The effective electron mass, effective hole mass and band gap shown below were computed for 11 crystals that contain cadmium using mBJ in VASP 6.6.1. The structures used here had previously been relaxed with PBE. The mean atomic mass listed in the table follows from the formula alone and was not computed.

```
crystal             electron mass (mₑ)  hole mass (mₑ)  mean atomic mass (u)  band gap (eV)
Mg3Zn4CdO8 (Pm)                   0.39           1.542                 35.93          2.980
Zn6CdO7 (Imm2)                    0.32           0.902                 44.05          2.146
Be2Cd3S5 (R3m)                    0.31           0.692                 51.56          2.831
Mg3Zn4CdS8 (Pm)                   0.31           0.848                 43.96          3.728
MgZn2Cd2S5 (R3m)                  0.29           0.739                 54.02          3.017
Cd5SeS4 (R3m)                     0.23           0.624                 76.93          2.065
Mg2Cd3Te4Se (R3m)                 0.20           0.456                 97.52          1.609
Zn2Cd5HgSe8 (P3m1)                0.17           0.456                 95.32          1.282
ZnCd2Te3 (Cm)                     0.15           0.322                112.17          1.718
RbCd2AsS (I-4m2)                  0.14           0.261                 83.45          0.844
RbCd2AsSe (I-4m2)                 0.11           0.174                 92.84          0.497
```

The band gap ranges from 0.497 eV for RbCd2AsSe to 3.728 eV for Mg3Zn4CdS8. On the whole, the effective hole mass is larger where the band gap is larger, although the trend is not strict. Among the departures from this tendency is Mg3Zn4CdS8. Its band gap of 3.728 eV exceeds the 2.980 eV of Mg3Zn4CdO8, whereas its effective hole mass (0.848 mₑ) is smaller than the 1.542 mₑ found for Mg3Zn4CdO8. A similar band gap does not guarantee a similar effective hole mass. For Mg3Zn4CdO8 and MgZn2Cd2S5, the band gaps are 2.980 eV and 3.017 eV, while the effective hole masses are 1.542 mₑ and 0.739 mₑ. The 4 crystals that contain magnesium have a mean band gap of 2.833 eV, compared with 1.626 eV for the rest.